A look at the defect formation energy and density of states near the Fermi level of point defects in crystals that contain palladium

I ran PBE calculations in CP2K 2026.2 for 18 point defects in crystals that contain palladium, and the table collects the resulting defect formation energy and density of states near the Fermi level.

| crystal | crystal structure | defect | defect formation energy (eV) | DOS within 0.4 eV of the Fermi level (states/eV per atom) |
|---|---|---|---|---|
| LaPd5 | P6/mmm | Pd vacancy (6-fold site), cell of 35 atoms | 0.9 | 0.7 |
| PdSe2 | Pa-3 | Se-on-Pd antisite, cell of 24 atoms | 2.3 | 0.6 |
| SrPd2As2 | P4/nmm | Pd vacancy (5-fold site), cell of 29 atoms | 1.1 | 0.5 |
| Pd2PbAs2 | P4/nmm | Pb vacancy, cell of 29 atoms | 0.9 | 0.5 |
| MnPd | P4/mmm | Mn-on-Pd antisite, cell of 32 atoms | 2.0 | 0.5 |
| Pd3Pb2As | R-3m | Pd-on-Pb antisite, cell of 24 atoms | 0.1 | 0.5 |
| CrPdO2 | R-3m | Pd vacancy, cell of 27 atoms | 1.0 | 0.4 |
| CdPd5Se | P4/mmm | Pd vacancy (12-fold site), cell of 27 atoms | 1.3 | 0.4 |
| AuPdSn8 | C222 | H interstitial, cell of 31 atoms | 0.8 | 0.4 |
| NiPdSi2 | P2_1/m | Ni-on-Si antisite (6-fold site), cell of 32 atoms | 1.4 | 0.4 |
| BaPd2 | cubic Laves | Ba vacancy, cell of 23 atoms | -0.3 | 0.4 |
| PdAs2 | Pa-3 | Pd interstitial, cell of 25 atoms | 2.8 | 0.4 |
| Zn2Cd4PdPt | Pmm2 | Cd vacancy (site 1 of 4), cell of 31 atoms | 0.6 | 0.3 |
| PdPtGe2 | Pmn2_1 | Pd vacancy, cell of 31 atoms | 1.1 | 0.3 |
| Pd3PtSiGe3 | Pm | Ge interstitial, cell of 33 atoms | 3.4 | 0.3 |
| PdSi | Pnma | Pd vacancy, cell of 31 atoms | 1.9 | 0.3 |
| Pd6Si2Ge | P3 | N interstitial, cell of 28 atoms | 2.3 | 0.3 |
| Ba2PdO3 | Immm | O interstitial, cell of 31 atoms | -0.1 | 0.2 |

The Ge interstitial in Pd3PtSiGe3 has the highest defect formation energy here (3.4 eV), while the Ba vacancy in BaPd2 sits at the other end with -0.3 eV. The density of states near the Fermi level tells me little about the defect formation energy here. The two do not seem to be related in any clear way. Averaging the defect formation energy gives 2.2 eV for the 4 crystals that contain silicon and 1.0 eV for all the others. Each defect is neutral, and its energy is given for atoms exchanged with the pure elements.